Volume per atom, maximum atomic spin moment and density of crystals of space group Pmn2_1

Calculated volume per atom, maximum atomic spin moment and density for 8 crystals of space group Pmn2_1 (PBEsol, GPAW).

| crystal | volume per atom (Å³) | max. spin moment of an atom (μB) | density (g/cm³) |
|---|---|---|---|
| MnCoB2 | 7.860 | 1.613 | 7.156 |
| FeOF | 10.672 | 3.542 | 4.712 |
| Mn2GaB | 11.018 | 2.130 | 7.174 |
| FeIr2MoB2 | 11.268 | 2.170 | 13.702 |
| LaYV2O6 | 11.453 | 1.701 | 6.172 |
| Fe2SiGe | 12.429 | 1.395 | 7.094 |
| TiMnSi2 | 12.906 | 0.940 | 5.113 |
| HfMnSi2 | 14.065 | 1.093 | 8.548 |

The maximum atomic spin moment broadly runs against the volume per atom: a larger volume per atom usually comes with a smaller maximum atomic spin moment. The trend fails for FeIr2MoB2 and MnCoB2. Although the volume per atom of FeIr2MoB2 is larger (11.268 Å³, against 7.860 Å³), its maximum atomic spin moment is larger, at 2.170 μB against 1.613 μB. The largest volume per atom in the table is that of HfMnSi2 (14.065 Å³), the smallest that of MnCoB2 (7.860 Å³).